## Formation energy, degree of spin polarisation near the Fermi level and net spin moment per atom for a set of crystals that contain platinum

Calculations with PBE+D3(BJ), carried out in VASP, give the formation energy, degree of spin polarisation near the Fermi level and net spin moment per atom of the 9 crystals that contain platinum listed below.

| crystal | structure | formation energy (eV/atom) | degree of spin polarisation (%) | net moment per atom (μB) |
|---|---|---|---|---|
| HfVPtSe6 | P3m1 | −0.753 | 65.12 | 0.134 |
| TiPt2Te5Se | P3m1 | −0.520 | 55.14 | 0.048 |
| VPtTe4 | C2/m | −0.267 | 43.11 | 0.247 |
| VPt2Te6 | C2/m | −0.310 | 43.75 | 0.223 |
| PtReSeS3 | P3m1 | −0.111 | 3.89 | 0.031 |
| VPt2S6 | C2/m | −0.550 | 74.93 | 0.127 |
| VPt2Se6 | P-3m1 | −0.439 | 66.34 | 0.146 |
| VPtS4 | C2/m | −0.605 | 74.79 | 0.185 |
| VPtSe4 | C2/m | −0.435 | 60.88 | 0.203 |

At one end of the range lies VPt2S6, with a degree of spin polarisation near the Fermi level of 74.93 %. At the other lies PtReSeS3, with 3.89 %. In most cases, a crystal with a higher formation energy has a lower degree of spin polarisation near the Fermi level. VPt2S6 and HfVPtSe6 run against this tendency: the formation energy of VPt2S6 is higher (−0.550 eV/atom against −0.753 eV/atom), yet its degree of spin polarisation near the Fermi level is higher (74.93 % against 65.12 %). Along the series VPtS4 74.79 %, VPtSe4 60.88 %, VPtTe4 43.11 %, in which one element moves down its group, the degree of spin polarisation near the Fermi level falls at each step. Whether all of these crystals can actually be made is not shown by calculations of this kind, and some of them exist only on paper.